**A comparison of formation energy, band gap and effective hole mass across crystals of four elements**

This table summarises the formation energy, band gap and effective hole mass of 11 crystals of four elements. The values are not measured but were calculated with LDA in Quantum ESPRESSO. The mean atomic mass given in the table is not a result of the calculations but follows directly from the formula.

| crystal | structure | formation energy (eV/atom) | mean atomic mass (u) | band gap (eV) | hole mass (mₑ) |
|---|---|---|---|---|---|
| AlGaIn6N8 | P3m1 | -0.4489 | 56.1 | 0.411 | 0.178 |
| Al2Ga3As3P2 | Cm | -0.4097 | 55.0 | 1.287 | 0.193 |
| K2AlInTe4 | I-42m | -0.7409 | 91.3 | 1.113 | 0.564 |
| Sc2AlIn3N6 | C2/m | -0.9931 | 45.4 | 2.212 | 0.482 |
| AlGaIn4N6 | P3m1 | -0.4918 | 53.3 | 0.402 | 0.188 |
| Cd6Te3SeS2 | Cm | -0.4597 | 100.0 | 0.345 | 0.139 |
| Mg2SiGeN4 | Pc | -1.2039 | 25.7 | 3.579 | 1.523 |
| KCu2BN2 | I4/mmm | -0.1128 | 34.2 | 0.421 | 1.047 |
| Na4SiGeO6 | Cm | -2.3330 | 24.1 | 3.459 | 3.435 |
| Al2Ga3InN6 | Cm | -0.9684 | 38.5 | 2.001 | 0.633 |
| AlIn2As2P | Cm | -0.3020 | 72.9 | 0.644 | 0.115 |

The table shows a broad inverse tendency: where the effective hole mass is larger, the mean atomic mass is usually lower. K2AlInTe4 departs from this trend. Its effective hole mass is larger than that of AlGaIn4N6 (0.564 mₑ against 0.188 mₑ), yet its mean atomic mass is higher (91.3 u against 53.3 u). Na4SiGeO6 stands at the upper end of the range, with an effective hole mass of 3.435 mₑ, and AlIn2As2P at the lower end, with 0.115 mₑ. Whether all of these crystals can actually be made is not something calculations of this kind reveal, and several exist only on paper.